Calculated substitution energy and maximum gap near the Fermi level for sulfur-doped crystals

Each of the 14 sulfur-doped crystals in the table was calculated with PBEsol in ABINIT, and the columns give the substitution energy and maximum gap near the Fermi level that came out.

| crystal | crystal structure | defect | substitution energy (eV) | max. gap near the Fermi level (eV) |
|---|---|---|---|---|
| GaInN2 | P3m1 | S-doped, +1% biaxial strain in the (0001) plane, cell of 36 atoms | 0.99 | 0.251 |
| Ge2SnTe2Se | P3m1 | S-doped, cell of 24 atoms | 0.01 | 0.295 |
| Ge3Sn3N8 | R3 | S-doped, cell of 28 atoms | 1.82 | 0.342 |
| AgBr | rock salt | S-doped, cell of 32 atoms | 0.97 | 0.400 |
| Ga5BP6 | P3m1 | S-doped, cell of 36 atoms | 0.37 | 0.518 |
| Ga2AsP | P-4m2 | S-doped, cell of 32 atoms | 0.52 | 0.823 |
| Sc2GaN3 | Immm | S-doped, cell of 30 atoms | 1.33 | 0.902 |
| Sc2InN3 | Immm | S-doped, cell of 30 atoms | 1.37 | 1.142 |
| GaN | wurtzite | S-doped, −0.75% biaxial strain in the (0001) plane, cell of 36 atoms | 2.77 | 1.724 |
| ZrCdN2 | R-3m | S-doped, cell of 28 atoms | 0.68 | 1.762 |
| Si3Ge3N8 | P-6 | S-doped, cell of 28 atoms | 3.53 | 1.981 |
| GaB2N3 | Imm2 | S-doped, cell of 30 atoms | 4.41 | 2.023 |
| Ge2SiN4 | Pm | S-doped, cell of 28 atoms | 3.68 | 2.226 |
| Si5GeN8 | Pm | S-doped, cell of 28 atoms | 4.76 | 2.413 |

Most crystals with a larger maximum gap near the Fermi level also show a higher substitution energy, but this holds as a tendency rather than a rule. An example that breaks the trend is S-doped ZrCdN2, which has a larger maximum gap near the Fermi level than S-doped Ge3Sn3N8 (1.762 eV and 0.342 eV) but a substitution energy that is lower (0.68 eV and 1.82 eV). Another exception appears when S-doped Ga5BP6 is compared with S-doped GaInN2. Although S-doped Ga5BP6 has the larger maximum gap near the Fermi level of the two (0.518 eV versus 0.251 eV), its substitution energy of 0.37 eV is lower than the value of 0.99 eV found for S-doped GaInN2. Of the crystals in the table, 3 contain silicon. Their mean substitution energy is 3.99 eV, while the others have a mean of 1.39 eV. All defects here carry no charge. Their energies are given for atoms exchanged with the pure elements.